The values in this table were calculated, not taken from elsewhere: volume per atom and density for 13 crystals of space group P-3m1, from r2SCAN runs in VASP. I took the mean atomic mass directly from the formula, as it did not come out of the calculations.

| crystal | mean atomic mass (u) | volume per atom (Å³) | density (g/cm³) |
|---|---|---|---|
| CdI2 | 122 | 38.6 | 5.25 |
| MoTe2 | 117 | 27.9 | 6.96 |
| Ge2Sb2Te5 | 114 | 30.9 | 6.14 |
| Cd3C2 | 72 | 15.9 | 7.56 |
| Te2S3 | 70 | 26.2 | 4.46 |
| YbZn2F2 | 68 | 19.2 | 5.92 |
| SiGe2 | 58 | 21.8 | 4.40 |
| Cd2O3 | 55 | 12.9 | 7.02 |
| AlNi2 | 48 | 11.2 | 7.12 |
| Sc4ZrF2 | 44 | 20.9 | 3.51 |
| MgZn2O3 | 34 | 9.6 | 5.87 |
| Ti3C2 | 34 | 12.1 | 4.61 |
| Si2B3 | 18 | 9.3 | 3.16 |

There was a general tendency for a higher mean atomic mass to go with a larger volume per atom. Cd3C2 and SiGe2 did not fit this. The mean atomic mass of Cd3C2 was higher (72 u against 58 u), but its volume per atom was smaller, 15.9 Å³ against 21.8 Å³.